**Calculated minimum direct gaps of crystals that contain hafnium**

We consider 16 crystals that contain hafnium. Their minimum direct gaps, given in the table, are results of WC calculations carried out in GPAW. The crystal structures used here had previously been relaxed with PBE. The mean atomic mass is given for reference. It is determined by the formula rather than by the calculations.

| crystal | mean atomic mass (u) | minimum direct gap (eV) |
|---|---|---|
| ZrHfPb2O6 (P4/mmm) | 78 | 2.26 |
| Ba4Hf5PbO15 (P4/mmm) | 76 | 3.39 |
| Ba2Hf2SO5 (Pmmm) | 74 | 2.28 |
| HfTiPb2O6 (P4mm) | 74 | 2.05 |
| HfO2 (P6_422) | 70 | 4.75 |
| Sr2HfPbO6 (P4/mmm) | 66 | 1.72 |
| MgHf2O5 (Cmcm) | 58 | 4.79 |
| ZrHfO4 (I4_1/a) | 56 | 4.29 |
| HfAl2PbO6 (P4/mmm) | 54 | 2.91 |
| MgHfO3 (R-3) | 50 | 5.01 |
| Sr2HfTiO6 (P4/mmm) | 50 | 2.46 |
| HfAl2SnO6 (P4/mmm) | 45 | 2.17 |
| HfAl2GeO6 (P4/mmm) | 40 | 2.41 |
| HfTi3O8 (Cmmm) | 38 | 2.04 |
| HfSi2GeO8 (P2/m) | 36 | 1.84 |
| Li2HfF6 (P-31m) | 34 | 7.33 |

The minimum direct gap is largest for Li2HfF6, which reaches 7.33 eV, and smallest for Sr2HfPbO6, which has 1.72 eV. In this table, the mean atomic mass and the minimum direct gap show no clear relation to each other.

Calculations of this kind leave open whether every one of these crystals can be made, and some of them exist only on paper.